### Calculated Debye temperature, Young's modulus and volume per atom of crystals of space group C2/m

The table below lists the Debye temperature, Young's modulus and volume per atom of 10 crystals of space group C2/m, all calculated with GFN1-xTB in tblite 0.8.0.

| crystal | elastic Debye temperature (K) | Young's modulus (GPa) | volume per atom (Å³) |
|---|---|---|---|
| SiSn | 260.88 | 66 | 27.40 |
| Si3Sn | 370.62 | 95 | 23.90 |
| TaW6 | 376.73 | 395 | 16.59 |
| CrW7 | 366.58 | 344 | 16.49 |
| Ga4SnO8 | 393.24 | 110 | 11.53 |
| TiRu3O8 | 465.75 | 159 | 10.18 |
| Ti5MoC6 | 755.94 | 348 | 9.84 |
| Ti3CN2 | 731.97 | 302 | 9.42 |
| Ti5CN4 | 705.73 | 284 | 9.32 |
| Ti2VCN2 | 705.27 | 293 | 8.70 |

The volume per atom spans the range from 8.70 Å³ for Ti2VCN2 to 27.40 Å³ for SiSn. On the whole, crystals with a larger volume per atom have a lower Debye temperature, though the rule is not strict. One pair that breaks the pattern is Ti5MoC6 and Ti2VCN2. Although Ti5MoC6 has a larger volume per atom (9.84 Å³, compared with 8.70 Å³ for Ti2VCN2), its Debye temperature is higher (755.94 K, compared with 705.27 K). The 5 crystals that contain titanium have a mean volume per atom of 9.49 Å³, against 19.18 Å³ for the rest.